For 6 crystals that contain mercury, the table gives the effective electron mass, formation energy and band gap. These values come from calculations with PBEsol, carried out in Quantum ESPRESSO 7.5. Unlike the other columns, the mean atomic mass needs no calculation beyond the chemical formula.

| crystal | structure | electron mass (mₑ) | formation energy (eV/atom) | band gap (eV) | mean atomic mass (u) |
|---|---|---|---|---|---|
| Mg3ZnHg2O6 | C2 | 0.1 | -1.6317 | 0.34 | 53.0 |
| HgPbSeS | P3m1 | 0.2 | -0.2089 | 0.43 | 129.7 |
| HfCu2HgS4 | I-42m | 0.5 | -0.6503 | 0.62 | 79.3 |
| Mg2Cd2HgS5 | R3m | 0.1 | -0.8505 | 0.83 | 63.4 |
| Mg5Hg2O7 | R-3m | 0.3 | -1.9861 | 0.95 | 45.3 |
| BaHgF4 | R-3m | 0.6 | -2.6025 | 2.20 | 69.0 |

- There is an inverse tendency here: a higher formation energy usually comes with a smaller band gap.
- The tendency does not always hold. For HfCu2HgS4 the formation energy is -0.6503 eV/atom, for Mg3ZnHg2O6 it is -1.6317 eV/atom. The band gap of HfCu2HgS4 is 0.62 eV, which is larger than the 0.34 eV of Mg3ZnHg2O6.
- The band gap spans from 0.34 eV for Mg3ZnHg2O6 up to 2.20 eV for BaHgF4.